### Calculated longitudinal speed of sound, shear modulus and elastic constant C33 of crystals that contain antimony

The table lists 14 crystals that contain antimony with their longitudinal speed of sound, shear modulus and elastic constant C33. We calculate all values with SevenNet-0 in SevenNet. These calculations do not show whether all of these crystals can be made. Some of them exist only on paper.

```
crystal    structure  longitudinal speed of sound (km/s)  shear modulus (GPa)  C33 (GPa)
Na6BiSb        P-6m2                                 2.8                 6.10      31.52
GaInSb2         P3m1                                 3.1                12.53      59.30
In2SbP         P-4m2                                 3.4                12.74      58.92
Gd2AuSb4       P-4m2                                 3.1                13.17      67.94
ZnInNiSb        P3m1                                 3.3                13.22     112.71
In3SbAs2        P3m1                                 3.3                13.44      65.08
Mg3Sb2         P-3m1                                 3.9                15.16      60.36
Ga2SbP         P-4m2                                 4.0                19.56      82.43
KNaSb2O6          R3                                 4.1                26.53      24.82
ThSbS         P4/nmm                                 3.9                27.56     135.06
KSbO2           R-3m                                 4.4                28.73      94.05
Al4SbAsP2      P-42m                                 6.0                31.22     108.46
NiSb2O6        P-31m                                 5.7                56.98     136.01
K2NbSbO6      P4/mmm                                 7.9               107.21     351.99
```

- At the top of the shear modulus scale stands K2NbSbO6, with 107.21 GPa. At the bottom stands Na6BiSb, with 6.10 GPa.
- The table shows a trend. The shear modulus is usually higher in crystals whose longitudinal speed of sound is higher.
- An exception is In2SbP against ZnInNiSb. Its longitudinal speed of sound is higher (3.4 km/s against 3.3 km/s), yet its shear modulus is lower (12.74 GPa against 13.22 GPa).
- Group the crystals. Those that contain oxygen (4 of them) average 54.86 GPa in shear modulus. The remaining ones average 16.47 GPa.